**Crystals that contain titanium: mean nearest-neighbour distance, net spin moment per atom and degree of spin polarisation near the Fermi level**

The table below gives calculated mean nearest-neighbour distance, net spin moment per atom and degree of spin polarisation near the Fermi level for 6 crystals that contain titanium, obtained with optB86b-vdW as implemented in VASP. Mean atomic mass depends only on the formula, so it is listed as given rather than computed.

```
crystal            mean nearest-neighbour distance (Å)  net moment per atom (μB)  mean atomic mass (u)  degree of spin polarisation (%)
SrTi2Si2 (P-3m1)                                 2.700                     0.333                    48                               45
TiTeS (P-6m2)                                    2.621                     0.036                    69                               26
TiCu7 (Fm-3m)                                    2.596                     0.084                    62                               54
Ba2TiRuO6 (Fm-3m)                                2.164                     0.203                    52                               70
TiCrN2 (P4/mmm)                                  2.081                     0.602                    32                                9
TiSnH6 (Fm-3m)                                   1.885                     0.221                    22                               84
```

Of the crystals listed, TiTeS has the smallest net spin moment per atom (0.036 μB) and TiCrN2 the largest (0.602 μB). Crystals with a larger net spin moment per atom generally have a lower mean atomic mass, although the pattern is not without exceptions. SrTi2Si2 and TiSnH6 go against this tendency. The net spin moment per atom of SrTi2Si2 is larger (0.333 μB compared with 0.221 μB), but its mean atomic mass, at 48 u, is higher than the 22 u of TiSnH6.